### Computed effective electron mass and band gap for crystals of space group P3m1

Here are the effective electron mass and band gap of 6 crystals of space group P3m1, as obtained from r2SCAN+SOC calculations with VASP 6.6.1. Before these calculations, the structures had been relaxed with PBEsol.

```
crystal  electron mass (mₑ)  band gap (eV)
GdLuO3                 2.63           4.29
Al2GaN3                0.26           3.51
ScAl2N3                1.15           3.41
ScGaN2                 0.23           2.63
ScInN2                 0.22           1.86
Al2InN3                0.23           1.61
```

There is a tendency for the band gap to be larger where the effective electron mass is larger. Compare ScAl2N3 with Al2GaN3: at 1.15 mₑ against 0.26 mₑ, the effective electron mass of ScAl2N3 is larger, while its band gap of 3.41 eV is smaller than the 3.51 eV of Al2GaN3.